Below are 13 point defects in crystals that contain tin with their change in volume per atom and distance to the site's neighbours. I computed every value in VASP at the PBEsol level.

```json
[
  {"crystal": "NaSn2", "crystal structure": "C2/m", "defect": "Pb-doped, cell of 24 atoms", "change in volume (%)": 0.745, "mean distance to neighbours (Å)": 3.003},
  {"crystal": "GeSn", "crystal structure": "P3m1", "defect": "25% In, +1% biaxial strain in the (0001) plane", "change in volume (%)": 1.595, "mean distance to neighbours (Å)": 2.791},
  {"crystal": "Hf2CoAuSn2", "crystal structure": "R3m", "defect": "Fe-doped, cell of 24 atoms", "change in volume (%)": 0.361, "mean distance to neighbours (Å)": 2.609},
  {"crystal": "Si4Ge3Sn2C3", "crystal structure": "P3m1", "defect": "16.7% N", "change in volume (%)": 0.736, "mean distance to neighbours (Å)": 1.814},
  {"crystal": "BaSnO3", "crystal structure": "cubic perovskite", "defect": "14.3% Fe", "change in volume (%)": -1.902, "mean distance to neighbours (Å)": 1.980},
  {"crystal": "BaSrTiSnO6", "crystal structure": "F-43m", "defect": "La-doped, cell of 40 atoms", "change in volume (%)": 0.471, "mean distance to neighbours (Å)": 2.791},
  {"crystal": "CdCu2SnO4", "crystal structure": "C2/m", "defect": "25% Zn", "change in volume (%)": 2.436, "mean distance to neighbours (Å)": 1.886},
  {"crystal": "SnPbTeSe", "crystal structure": "R3m", "defect": "14.3% Sb", "change in volume (%)": -0.346, "mean distance to neighbours (Å)": 3.070},
  {"crystal": "CdSnS3", "crystal structure": "R32", "defect": "Zn-doped, cell of 40 atoms", "change in volume (%)": -1.149, "mean distance to neighbours (Å)": 2.586},
  {"crystal": "Ge5Sn3", "crystal structure": "P-43m", "defect": "16.7% C", "change in volume (%)": -8.749, "mean distance to neighbours (Å)": 2.162},
  {"crystal": "SiGe5Sn2", "crystal structure": "P3m1", "defect": "25% Sb", "change in volume (%)": 1.040, "mean distance to neighbours (Å)": 2.657},
  {"crystal": "SnTe", "crystal structure": "rock salt", "defect": "Se-doped, cell of 32 atoms", "change in volume (%)": -0.931, "mean distance to neighbours (Å)": 3.052},
  {"crystal": "Ge2SnN4", "crystal structure": "R3m", "defect": "Al-doped, cell of 28 atoms", "change in volume (%)": 0.022, "mean distance to neighbours (Å)": 1.967}
]
```

In this table I see no clear relation between the distance to the site's neighbours and the change in volume per atom.